Table of effective hole mass, density, band gap and mean nearest-neighbour distance for crystals of space group Cm

This table lists effective hole mass, density, band gap and mean nearest-neighbour distance for 9 crystals of space group Cm. All values were calculated with r2SCAN in VASP.

| crystal | hole mass (mₑ) | density (g/cm³) | band gap (eV) | mean nearest-neighbour distance (Å) |
|---|---|---|---|---|
| Cd4HgTeSe4 | 0.17 | 6.006 | 0.49 | 2.67 |
| ZnCd5Te3Se3 | 0.25 | 5.589 | 0.83 | 2.66 |
| Al3In3As5P | 0.24 | 4.596 | 1.23 | 2.48 |
| Zn5HgTe6 | 0.20 | 6.046 | 1.30 | 2.66 |
| Al2GaCd3As3Se3 | 0.22 | 5.018 | 1.31 | 2.49 |
| NaLiY2Se4 | 0.47 | 4.482 | 1.79 | 2.80 |
| Al8AsP7 | 0.35 | 2.537 | 1.81 | 2.37 |
| Zn4SeS3 | 0.40 | 4.465 | 2.35 | 2.34 |
| SiGeN2O | 1.77 | 3.712 | 4.28 | 1.70 |

Crystals with a higher density mostly have a smaller effective hole mass. NaLiY2Se4 and Al8AsP7 are one exception to this. The density of NaLiY2Se4 is higher (4.482 g/cm³ against 2.537 g/cm³). Its effective hole mass is larger (0.47 mₑ against 0.35 mₑ). The effective hole mass ranges from 0.17 mₑ for Cd4HgTeSe4 to 1.77 mₑ for SiGeN2O.

Some crystals in this set exist only on paper. Calculations of this kind cannot tell which ones can be made.